This table gives the density of states near the Fermi level and Fermi velocity of 16 crystals of two elements, as obtained from PW91 calculations carried out in FLEUR. Before these calculations, the structures were relaxed with a different method, PBEsol. Unlike the other columns, the mean atomic mass does not come from the calculations but simply from the formula.

```
crystal    structure  DOS within 0.2 eV of the Fermi level (states/eV per atom)  mean atomic mass (u)  mean Fermi velocity (×10⁵ m/s)
ScBi       rock salt                                                       0.19                 127.0                           6.386
TaGe     zinc blende                                                       0.82                 126.8                           3.793
MoSb         WC type                                                       0.47                 108.9                           5.341
Ti2W          I4/mmm                                                       1.70                  93.2                           2.754
NiRu            R-3m                                                       1.28                  79.9                           3.804
ScAg       CsCl type                                                       0.83                  76.4                           4.420
Ni3Sn          Fm-3m                                                       0.67                  73.7                           4.861
InC         P6_3/mmc                                                       0.45                  63.4                           5.999
LiCd           Fd-3m                                                       0.33                  59.7                          10.360
Mn3Ge     Cu3Au type                                                       1.08                  59.4                           1.933
LaH2        fluorite                                                       0.32                  47.0                           5.032
Al2Cu           Immm                                                       0.34                  39.2                          10.881
TiSi2       fluorite                                                       1.09                  34.7                           3.541
CaSi2           R-3m                                                       0.23                  32.1                           4.024
VB2           P6/mmm                                                       0.40                  24.2                           5.000
LiAl           Fd-3m                                                       0.17                  17.0                           5.458
```

The highest density of states near the Fermi level in the table belongs to Ti2W, with 1.70 states/eV per atom, and the lowest density of states near the Fermi level to LiAl, with 0.17 states/eV per atom. In most cases, a higher density of states near the Fermi level goes together with a lower Fermi velocity. MoSb is an exception to this trend: its density of states near the Fermi level is higher than that of CaSi2 (0.47 states/eV per atom against 0.23 states/eV per atom), yet its Fermi velocity is higher (5.341 ×10⁵ m/s against 4.024 ×10⁵ m/s).